**Mean nearest-neighbour distance, density and formation energy of crystals of space group R3m**

The mean nearest-neighbour distance, density and formation energy given here for 16 crystals of space group R3m were calculated, with SevenNet-l3i5+D3(BJ) as the method and SevenNet as the code. Keep in mind that the mean atomic mass comes from the formula alone, not from the calculations.

| crystal | mean nearest-neighbour distance (Å) | density (g/cm³) | mean atomic mass (u) | formation energy (eV/atom) |
|---|---|---|---|---|
| RbLiIBr | 3.038 | 3.851 | 74.80 | -1.68 |
| Mg2SbI | 2.720 | 3.711 | 74.32 | -0.59 |
| Mg2AsI | 2.569 | 3.508 | 62.61 | -0.74 |
| Mg2PI | 2.519 | 3.038 | 51.62 | -0.74 |
| Al5AsP4 | 2.363 | 2.682 | 33.37 | -0.56 |
| CeZrS2O2 | 2.363 | 4.729 | 54.58 | -2.52 |
| ZrHfPb2O6 | 2.126 | 8.838 | 78.01 | -2.56 |
| SrTiO3 | 2.082 | 5.061 | 36.70 | -3.24 |
| ZrTiPb2O6 | 2.073 | 7.899 | 64.95 | -2.42 |
| BaSrTi2O6 | 2.068 | 5.500 | 41.67 | -3.20 |
| ScZnTlO4 | 2.065 | 6.682 | 54.10 | -1.91 |
| BaTi2PbO6 | 2.039 | 6.944 | 53.63 | -2.77 |
| BaSr2Nb2O8 | 2.012 | 4.823 | 48.18 | -2.86 |
| PbTiO3 | 2.003 | 7.997 | 60.61 | -2.36 |
| MgAlGaO4 | 1.930 | 4.225 | 26.43 | -2.45 |
| TeCO | 1.441 | 3.252 | 51.87 | 0.00 |

Of all entries, TeCO has the highest formation energy (0.00 eV/atom), while SrTiO3 has the lowest (-3.24 eV/atom). In most cases, the crystal with the higher formation energy has the lower density. Compare PbTiO3 and BaSr2Nb2O8: PbTiO3 has a higher formation energy, -2.36 eV/atom against -2.86 eV/atom, and still its density of 7.997 g/cm³ is higher than the 4.823 g/cm³ of BaSr2Nb2O8. Comparing ZrHfPb2O6 with SrTiO3 gives another case of this kind. The formation energy is higher for ZrHfPb2O6, -2.56 eV/atom against -3.24 eV/atom for SrTiO3, but the density of ZrHfPb2O6, at 8.838 g/cm³, is higher than the 5.061 g/cm³ found for SrTiO3.